# Computed effective hole mass and band gap for a set of crystals of four elements

We compute the effective hole mass and band gap of 8 crystals of four elements with SCAN, using VASP, and collect the results in the table below. Before computing these values, we optimize the structures with r2SCAN+D3(BJ).

```json
[
  {"crystal": "GeSnSe3S (Pm)", "hole mass (mₑ)": 0.5, "band gap (eV)": 0.3},
  {"crystal": "BiSb3Te2Se4 (Pm)", "hole mass (mₑ)": 0.3, "band gap (eV)": 0.5},
  {"crystal": "ZrHfTi2S8 (P2/m)", "hole mass (mₑ)": 0.7, "band gap (eV)": 0.5},
  {"crystal": "Ga2In2Se3S (P3m1)", "hole mass (mₑ)": 0.3, "band gap (eV)": 1.0},
  {"crystal": "W2Mo2TeSe7 (Pm)", "hole mass (mₑ)": 1.0, "band gap (eV)": 1.0},
  {"crystal": "WMoSe2S2 (Cm)", "hole mass (mₑ)": 0.8, "band gap (eV)": 1.0},
  {"crystal": "AlB3PN3 (Pmm2)", "hole mass (mₑ)": 0.9, "band gap (eV)": 1.8},
  {"crystal": "ZnCdBr2Cl2 (Cm)", "hole mass (mₑ)": 1.1, "band gap (eV)": 3.7}
]
```

The band gap ranges from 0.3 eV for GeSnSe3S to 3.7 eV for ZnCdBr2Cl2. The band gap and the effective hole mass follow a common trend: where the band gap is larger, the effective hole mass is usually larger too. One exception is Ga2In2Se3S: its band gap is larger than that of ZrHfTi2S8 (1.0 eV against 0.5 eV), yet its effective hole mass is smaller (0.3 mₑ against 0.7 mₑ).